The following table collects calculated values of the defect formation energy and gap between filled and empty levels for 9 point defects in crystals that contain mercury. Each value was obtained with PBE, as implemented in SIESTA.

```
crystal      crystal structure                                                      defect  defect formation energy (eV)  gap between filled and empty levels (eV)
CdHgSeS                   P3m1                                Cd vacancy, cell of 35 atoms                           3.1                                     0.000
Zn2Cd3HgSe6               P3m1                  Se vacancy (site 3 of 6), cell of 35 atoms                           2.9                                     0.044
ZnHgO2                    P3m1                   O vacancy (4-fold site), cell of 35 atoms                           2.7                                     0.539
HgZnTe2                    R3m                         Te-on-Zn antisite, cell of 28 atoms                           2.2                                     0.463
ZnHg2S3                   P3m1                           Hg interstitial, cell of 25 atoms                           2.0                                     0.293
MgHgS2                   P-4m2                           Mg interstitial, cell of 33 atoms                           0.9                                     0.338
SrCa3Hg2Sn2              P-4m2           Sr-on-Ca antisite (site 2 of 3), cell of 32 atoms                          −0.1                                     0.072
Mg3HgSe2S2                Pmm2  S-on-Se antisite (next to 2 Hg and 2 Mg), cell of 32 atoms                          −0.3                                     1.545
ZnHgS2                    P3m1                         Zn-on-Hg antisite, cell of 36 atoms                          −1.1                                     0.804
```

Crystals with a larger gap between filled and empty levels tend to have a lower defect formation energy. The tendency does not hold for the O vacancy in ZnHgO2 and the Sr-on-Ca antisite in SrCa3Hg2Sn2: the O vacancy in ZnHgO2 has the larger gap between filled and empty levels, 0.539 eV against 0.072 eV, but a higher defect formation energy, 2.7 eV against −0.1 eV. The defect formation energy ranges from −1.1 eV for the Zn-on-Hg antisite in ZnHgS2 to 3.1 eV for the Cd vacancy in CdHgSeS. The defects are neutral. Their energies refer to atoms exchanged with the pure elements.